Computed gap between filled and empty levels and distance to the site's neighbours of point defects in crystals that contain fluorine

For 12 point defects in crystals that contain fluorine, the gap between filled and empty levels and distance to the site's neighbours were calculated with r2SCAN in GPAW 26.7.0. The results are given below.

```
crystal    crystal structure                      defect  gap between filled and empty levels (eV)  mean distance to neighbours (Å)
YF3                ReO3 type  Mn-doped, cell of 32 atoms                                      0.00                             2.01
Rb2SnF6                P-3m1   K-doped, cell of 27 atoms                                      6.56                             2.99
AlF3                    R-3c  Ga-doped, cell of 32 atoms                                      8.17                             1.89
SrCa3F8                Pm-3m                     12.5% O                                      1.55                             2.62
H4NF                  P6_3mc                     12.5% O                                      0.00                             1.17
BaAlBO3F2              P-62c                      25% La                                      0.00                             2.82
CaBiS2F                    –               25% Br, sheet                                      0.00                             3.36
CaF2                fluorite  Te-doped, cell of 24 atoms                                      1.75                             2.54
BeF2                  P3_121   S-doped, cell of 27 atoms                                      1.62                             2.11
KMgF3       cubic perovskite                      25% Cu                                      0.00                             2.02
BaBrF                 P4/nmm  Cl-doped, cell of 24 atoms                                      5.48                             3.39
Rb2NaYF6               Fm-3m  Sc-doped, cell of 40 atoms                                      7.64                             2.03
```

In this set, the gap between filled and empty levels does not follow the distance to the site's neighbours in any clear way. The distance to the site's neighbours is almost equal for Mn-doped YF3 and Sc-doped Rb2NaYF6, at 2.01 Å and 2.03 Å. Their gap between filled and empty levels differs clearly, with 0.00 eV against 7.64 eV.